Below, 14 films with (111) faces are compared by their surface energy, mean nearest-neighbour distance and density of states near the Fermi level. Every entry is a calculated result, obtained with PBEsol in GPAW.

```
crystal     crystal structure    film  surface energy (J/m²)  mean nearest-neighbour distance (Å)  DOS within 0.2 eV of the Fermi level (states/eV per atom)
Sn(111)                   fcc  10.9 Å                   0.39                               3.2782                                                        0.5
Ga2Au(111)       antifluorite  14.0 Å                   0.80                               2.6266                                                        0.4
Al(111)                   fcc  20.9 Å                   0.94                               2.8408                                                        0.4
Au(111)                   fcc  16.5 Å                   0.97                               2.9005                                                        0.3
Sc3In(111)         Cu3Au type   7.7 Å                   1.29                               3.1123                                                        1.6
Cu3Ag(111)         Cu3Au type   4.3 Å                   1.36                               2.5358                                                        0.3
MgPd3(111)         Cu3Au type   6.8 Å                   1.52                               2.7424                                                        1.1
CoSi2(111)           fluorite   6.1 Å                   1.66                               2.2843                                                        0.6
AlNi3(111)         Cu3Au type   8.1 Å                   2.20                               2.4530                                                        1.0
Ni(111)                   fcc   4.0 Å                   2.27                               2.4094                                                        1.9
Rh(111)                   fcc  19.7 Å                   2.37                               2.6638                                                        1.4
Ru(111)                   fcc   4.4 Å                   2.62                               2.5039                                                        1.4
NbCo3(111)         Cu3Au type  10.3 Å                   3.00                               2.4895                                                        1.4
Mo(111)                   bcc   3.6 Å                   3.36                               2.4769                                                        1.9
```

Where the mean nearest-neighbour distance is larger, the surface energy is mostly lower. Ru(111) and CoSi2(111) run against this tendency. Ru(111) has the larger mean nearest-neighbour distance (2.5039 Å against 2.2843 Å), yet its surface energy is higher (2.62 J/m² against 1.66 J/m²). The mean nearest-neighbour distance ranges from 2.2843 Å for CoSi2(111) to 3.2782 Å for Sn(111).